Density, formation energy and volume per atom of crystals that contain bromine

Calculations with PET-OMat-S in UPET gave the density, formation energy and volume per atom of the 15 crystals that contain bromine listed here.

<table>
<tr><th>crystal</th><th>structure</th><th>density (g/cm³)</th><th>formation energy (eV/atom)</th><th>volume per atom (Å³)</th></tr>
<tr><td>CsCaBr3</td><td>cubic perovskite</td><td>3.565</td><td>-2.1236</td><td>38.450</td></tr>
<tr><td>Rb2CaSnBrCl5</td><td>Amm2</td><td>2.797</td><td>-1.9307</td><td>34.846</td></tr>
<tr><td>Li6VBr2Cl6</td><td>Fm-3m</td><td>2.632</td><td>-1.7506</td><td>19.559</td></tr>
<tr><td>Li6VBr4Cl4</td><td>I4/mmm</td><td>2.998</td><td>-1.6716</td><td>20.460</td></tr>
<tr><td>Rb2SnBr3Cl3</td><td>Fmm2</td><td>3.388</td><td>-1.5139</td><td>34.625</td></tr>
<tr><td>Cs2Sn2Br3Cl3</td><td>P4mm</td><td>3.644</td><td>-1.4904</td><td>38.700</td></tr>
<tr><td>Cs2SnPbBr6</td><td>P4/mmm</td><td>4.208</td><td>-1.4042</td><td>42.265</td></tr>
<tr><td>CsSnBr3</td><td>Pnma</td><td>4.133</td><td>-1.3709</td><td>39.486</td></tr>
<tr><td>Rb2InAuBr6</td><td>Fm-3m</td><td>4.656</td><td>-1.1513</td><td>34.311</td></tr>
<tr><td>Li6Br3N</td><td>Fm-3m</td><td>2.690</td><td>-1.1378</td><td>18.235</td></tr>
<tr><td>CsHgBr3</td><td>cubic perovskite</td><td>5.175</td><td>-1.1244</td><td>36.785</td></tr>
<tr><td>GePbBr4</td><td>C2/m</td><td>5.285</td><td>-0.7694</td><td>31.388</td></tr>
<tr><td>SnIBr</td><td>P4/nmm</td><td>4.902</td><td>-0.6764</td><td>36.757</td></tr>
<tr><td>Ag2BrCl</td><td>P3m1</td><td>4.659</td><td>-0.5290</td><td>29.504</td></tr>
<tr><td>Ni2AsBr</td><td>P-4m2</td><td>6.032</td><td>-0.0027</td><td>18.733</td></tr>
</table>

Crystals with a higher formation energy tended to have a higher density as well. Not every crystal followed this tendency. Li6Br3N, with a formation energy of -1.1378 eV/atom, had a higher formation energy than CsCaBr3 (-2.1236 eV/atom), yet its density of 2.690 g/cm³ was lower than the 3.565 g/cm³ of CsCaBr3.

Ag2BrCl and CsHgBr3 likewise did not follow the tendency: with -0.5290 eV/atom against -1.1244 eV/atom, Ag2BrCl had the higher formation energy, while its density was lower, at 4.659 g/cm³ against 5.175 g/cm³ for CsHgBr3. With a formation energy of -1.1513 eV/atom, Rb2InAuBr6 was close to Li6Br3N (-1.1378 eV/atom), but its density of 4.656 g/cm³ differed clearly from the 2.690 g/cm³ of Li6Br3N. Ni2AsBr showed the highest density in the table (6.032 g/cm³), while the lowest density, 2.632 g/cm³, was found for Li6VBr2Cl6.